## Calculated volume per atom and formation energy for crystals that contain tin

The volume per atom and formation energy given below for 8 crystals that contain tin come from calculations with PBE in VASP. The mean atomic mass needs no calculation, as it follows from the formula alone.

```
crystal,structure,mean atomic mass (u),volume per atom (Å³),formation energy (eV/atom)
SiSnPb,P3m1,118.00,32.8,0.262
SnBi,Cmce,163.84,30.2,0.052
Li6WSnS8,P-42m,37.54,28.0,-0.876
NbGeSnC,Pmm2,74.06,20.7,0.508
Cr3Al4Sn6,Ama2,75.09,19.8,0.135
Ni2CuSn,Pm-3m,74.91,13.6,-0.030
NaLaSn2O6,Fm-3m,49.53,13.5,-1.996
Si2GeSnO8,P-1,31.29,9.5,-2.046
```

There is a general tendency for the volume per atom to be larger where the formation energy is higher. NbGeSnC and SnBi go against this tendency: with a formation energy of 0.508 eV/atom, NbGeSnC exceeds SnBi (0.052 eV/atom) in this respect, yet its volume per atom, 20.7 Å³, is smaller than that of SnBi, 30.2 Å³. The comparison of Cr3Al4Sn6 and Li6WSnS8 does not fit the tendency either, since Cr3Al4Sn6 has the higher formation energy, 0.135 eV/atom against −0.876 eV/atom, while its volume per atom is smaller, 19.8 Å³ against 28.0 Å³ for Li6WSnS8.

Whether every one of these crystals can actually be made is not something these calculations show, and some are known only on paper.